**Table of formation energy and lattice parameter a for crystals of space group P-42m that contain oxygen**

13 crystals of space group P-42m that contain oxygen were calculated with MACE-MPA-0 in MACE. The table gives their formation energy and lattice parameter a. The mean atomic mass is not a calculated result. It follows from the formula.

| crystal | formation energy (eV/atom) | a (Å) | mean atomic mass (u) |
|---|---|---|---|
| NaSr2LaTi4O12 | -3.2346 | 5.523 | 36 |
| Ca2ZnCdO4 | -2.1250 | 5.176 | 40 |
| NaSrLaTi4PbO12 | -3.0237 | 5.535 | 42 |
| Zr2HfTiO8 | -3.4604 | 5.131 | 45 |
| NaLaTi4Pb2O12 | -2.8076 | 5.544 | 48 |
| Cu8SO3 | -0.3917 | 4.317 | 49 |
| CaZnCd2O4 | -1.6876 | 5.008 | 49 |
| Hf2TiGeO8 | -3.0751 | 5.090 | 50 |
| ZrHf2TiO8 | -3.5103 | 5.089 | 52 |
| BaSr3Sn4O12 | -2.3568 | 5.788 | 53 |
| Ba3SrSn4O12 | -2.3330 | 5.875 | 58 |
| ZrHf3O8 | -3.6367 | 5.099 | 63 |
| Zn4TeSe2O | -0.7518 | 5.541 | 70 |

Of all entries, Ba3SrSn4O12 reaches the largest lattice parameter a (5.875 Å), while Cu8SO3 has the smallest (4.317 Å). Sorting by lattice parameter a gives no recognizable pattern in mean atomic mass.